Listed here are 9 crystals of two elements together with their density of states near the Fermi level and mean nearest-neighbour distance, each value having been calculated at the optB88-vdW level in SIESTA.

| crystal | structure | DOS within 0.2 eV of the Fermi level (states/eV per atom) | mean nearest-neighbour distance (Å) |
|---|---|---|---|
| CuAg | WC type | 0.3 | 2.748 |
| NiMo3 | Cu3Au type | 0.8 | 2.739 |
| AgRu | CsCl type | 1.7 | 2.738 |
| TaGe2 | P6_222 | 0.4 | 2.696 |
| TiRu | CsCl type | 0.3 | 2.671 |
| NbS2 | R-3m | 0.6 | 2.494 |
| NiSi | Pmmn | 0.3 | 2.368 |
| NbC | rock salt | 0.4 | 2.249 |
| RhO2 | rutile | 0.7 | 1.966 |

The values of the density of states near the Fermi level and the mean nearest-neighbour distance vary independently of each other in this table, as far as can be seen.